The table below lists electron affinity, ionisation energy and band gap for 7 films with (010) faces, all calculated with vdW-DF-cx in SIESTA 5.4.2.

| crystal | crystal structure | film | electron affinity (eV) | ionisation energy (eV) | band gap (eV) |
|---|---|---|---|---|---|
| Ta2O5(010) | Cmmm | 6.5 Å | 3.71 | 5.5 | 1.8 |
| SiGeO4(010) | Cmmm | 9.3 Å | 5.99 | 7.6 | 1.6 |
| CaZnF4(010) | Cmmm | 14.1 Å | 3.33 | 8.0 | 4.7 |
| TiSiO4(010) | Cmmm | 6.3 Å | 6.33 | 7.8 | 1.4 |
| ZrO2(010) | P2_1/c | 7.9 Å | 1.24 | 3.5 | 2.3 |
| ZnWO4(010) | P2/c | 5.8 Å | 3.95 | 7.4 | 3.4 |
| CdSb(010) | Pbca | 12.4 Å | 4.06 | 4.5 | 0.4 |

As a rule, crystals with a larger band gap here have a smaller electron affinity, though not every pair follows it. The tendency does not hold for SiGeO4(010) compared with CdSb(010). Although the band gap of SiGeO4(010) is larger, at 1.6 eV against 0.4 eV, its electron affinity of 5.99 eV is larger than the 4.06 eV of CdSb(010). The largest band gap in the table belongs to CaZnF4(010) (4.7 eV), the smallest to CdSb(010) (0.4 eV).